# Crystals that contain zinc: band gaps

Calculated values of the band gaps for 16 crystals that contain zinc are collected in the table. The calculations used PBEsol in VASP 6.6.1. The crystal structures were relaxed beforehand with PBE, a different method from the one used for these values. Mean atomic masses come straight from the formula, not from the calculations.

\begin{tabular}{lrrr}
\hline
crystal & structure & mean atomic mass (u) & band gap (eV) \\
\hline
MgZr4ZnO10 & Amm2 & 38 & 4.212 \\
ZnSi2SnO7 & C2 & 32 & 2.864 \\
ZnSiO3 & C2/m & 28 & 2.601 \\
MgZnAl3InO8 & Cm & 30 & 2.478 \\
Zn2SiGeN4 & Pc & 36 & 2.413 \\
MgZnO2 & C2/m & 30 & 1.938 \\
MgZnSn2O6 & R3 & 42 & 1.765 \\
MgZn2Te3 & P3m1 & 90 & 1.178 \\
MgZn2O3 & P3m1 & 34 & 1.078 \\
ZnCdP4 & F222 & 50 & 0.708 \\
Zn2Cd3HgTe6 & P3m1 & 120 & 0.178 \\
Zn3Cu2Au7 & P-62m & 142 & 0.000 \\
Mn3Zn4Cu & Im-3m & 61 & 0.000 \\
Zn3Ge & I4/mmm & 67 & 0.000 \\
Ba2ZnOsO6 & Fm-3m & 63 & 0.000 \\
Na6ZnSn2 & C2/m & 49 & 0.000 \\
\hline
\end{tabular}

Grouping the crystals helps here: the 3 that contain silicon have a mean band gap of 2.626 eV, the rest a mean of 1.041 eV. In most cases, a crystal with a higher mean atomic mass has a smaller band gap.

MgZn2Te3 goes against this tendency. Its mean atomic mass is higher than that of Na6ZnSn2 (90 u against 49 u), yet its band gap, 1.178 eV, is larger than the 0.000 eV of Na6ZnSn2. Likewise, MgZr4ZnO10 does not fit the pattern when set beside MgZnO2. Its mean atomic mass is higher (38 u against 30 u), yet the band gap of MgZr4ZnO10 is larger than that of MgZnO2, 4.212 eV against 1.938 eV.